A look at effective hole mass, band gap and effective electron mass across crystals of three elements

We calculated effective hole mass, band gap and effective electron mass for 8 crystals of three elements with WC, using ABINIT, and put the results in the table below. The structures themselves were relaxed beforehand with PBEsol.

| crystal | structure | hole mass (mₑ) | band gap (eV) | electron mass (mₑ) |
|---|---|---|---|---|
| BaLiAs | P-6m2 | 0.129 | 0.49 | 0.11 |
| Zr2SN2 | P-3m1 | 0.416 | 0.54 | 0.42 |
| ZnCdSe2 | P-4m2 | 0.160 | 0.68 | 0.07 |
| ZnCdTe2 | P-4m2 | 0.153 | 0.80 | 0.07 |
| CdZnS2 | P-4m2 | 0.308 | 1.33 | 0.14 |
| Al4AsP3 | P3m1 | 0.361 | 1.56 | 0.33 |
| YAlO3 | P3m1 | 1.293 | 2.86 | 0.38 |
| LuYO3 | P3m1 | 0.900 | 4.18 | 0.79 |

The largest band gap in the table belongs to LuYO3, at 4.18 eV, and the smallest to BaLiAs, at 0.49 eV. In most cases, a crystal with a larger effective hole mass also has a larger band gap. It doesn't hold for Zr2SN2 compared with ZnCdTe2. Its effective hole mass is larger (0.416 mₑ against 0.153 mₑ), yet its band gap, at 0.54 eV, is smaller than that of ZnCdTe2, at 0.80 eV.